# Table of band gap, electron affinity and ionisation energy for films that contain tin

Here we compare 7 films that contain tin. We calculate their band gap, electron affinity and ionisation energy with PBEsol+D3(BJ), using GPAW. Before these calculations, we relax the crystal structures with PBEsol.

```
crystal          crystal structure                    film  band gap (eV)  electron affinity (eV)  ionisation energy (eV)
SnO2(100)                 P4_2/mnm                  11.9 Å          1.468                    6.60                   8.064
SnSiO4(100)                 Pmn2_1                   5.9 Å          1.412                    6.13                   7.538
Cs2SnI6(111)                 Fm-3m                  13.3 Å          0.246                    5.38                   5.621
Ge3Sn(11-20)                  P3m1         8.3 Å, H-capped          1.112                    3.51                   4.621
Si3SnC4(11-20)                P3m1                   8.0 Å          0.290                    4.73                   5.024
Sn3TeSe3S2(110)                  –  8 Å, Te at the surface          0.388                    5.00                   5.386
SnSeS(110)                       –   8 Å, S at the surface          0.673                    5.14                   5.815
```

Crystals with a larger electron affinity mostly have a higher ionisation energy as well. Cs2SnI6(111) and SnSeS(110) break the tendency. The electron affinity is larger for Cs2SnI6(111) (5.38 eV, against 5.14 eV), while the ionisation energy is lower for Cs2SnI6(111) (5.621 eV, against 5.815 eV).